The table below lists the maximum atomic spin moments of 14 crystals that contain tin, calculated with SCAN in VASP. Note the two steps: the structures were relaxed with PBE, and the properties were calculated afterwards with a different method. The column with the mean atomic mass was not calculated in the simulations but taken from the formula of each crystal. Whether all of these crystals can be made is not something these calculations can show. Some exist only as computed structures.

\begin{tabular}{lrr}
\hline
crystal & max. spin moment of an atom (μB) & mean atomic mass (u) \\
\hline
FeWSn2 (P2\_1) & 2.59 & 119.28 \\
Co3Ag3Sn2 (Pmm2) & 1.84 & 92.23 \\
FeSn (P6/mmm) & 2.49 & 87.28 \\
YMn6Sn6 (P6/mmm) & 3.20 & 86.98 \\
HfMn6Ge2Sn4 (P6/mmm) & 2.59 & 86.79 \\
LuMn6Ge2Sn4 (P6/mmm) & 2.59 & 86.52 \\
ScMn6Ge2Sn4 (P6/mmm) & 2.56 & 76.51 \\
ZnCoNiSn (P4mm) & 1.31 & 75.43 \\
VCo2Sn (Heusler) & 1.23 & 71.88 \\
V4Co3Ni5Sn4 (P-43m) & 1.69 & 71.80 \\
V2CoNi3Sn2 (Pn-3m) & 1.62 & 71.79 \\
VNi2Sn (Heusler) & 1.81 & 71.76 \\
Mn2CoCuGeSn (P-6m2) & 3.62 & 70.62 \\
Fe6SnAs (P-6m2) & 2.71 & 66.09 \\
\hline
\end{tabular}

In this table, the mean atomic mass and the maximum atomic spin moment show no clear relation. Averaged over the 5 crystals that contain manganese, the maximum atomic spin moment comes to 2.91 μB. The other crystals average 1.92 μB. With 3.62 μB, the maximum atomic spin moment of Mn2CoCuGeSn is the largest in this table. The maximum atomic spin moment of VCo2Sn, 1.23 μB, is the smallest.